This table covers 9 crystals of four elements. Its columns give the minimum direct gaps. The numbers come from vdW-DF3-opt1 calculations run in Quantum ESPRESSO. The structures used here were not relaxed with the same method. They were relaxed beforehand with HSE06+D3. The mean atomic mass is not a calculated result. It follows directly from the chemical formula.

```
crystal,structure,minimum direct gap (eV),mean atomic mass (u)
SiH9C3Cl,P2_1/m,5.7,8
H4CSN2,P2_1/c,4.3,10
Mg2Sc2Te2S3,P-3m1,1.9,54
Mg2Ga2Te2S3,P-3m1,1.9,60
Mg2In2Te2S3,P-3m1,1.4,70
Y2Bi2Te3S3,Pm,0.7,107
Al2Bi2Te3S3,Pm,0.6,95
In2Bi2Te3S3,Pm,0.5,113
Bi2Sb2Te3S3,Pm,0.2,114
```

Let us start with the minimum direct gap. SiH9C3Cl has the largest minimum direct gap in the table, at 5.7 eV. Bi2Sb2Te3S3 has the smallest, at 0.2 eV. Now compare the mean atomic mass with the minimum direct gap. Crystals with a higher mean atomic mass mostly have a smaller minimum direct gap. This is a tendency, not a strict rule.

Not every crystal follows this trend. Compare Y2Bi2Te3S3 with Al2Bi2Te3S3. Y2Bi2Te3S3 has the higher mean atomic mass of the two, 107 u against 95 u. Yet its minimum direct gap is larger, 0.7 eV against 0.6 eV. Some crystals contain bismuth. There are 4 of them. On average, their minimum direct gap is 0.5 eV. For the others, the average is 3.0 eV.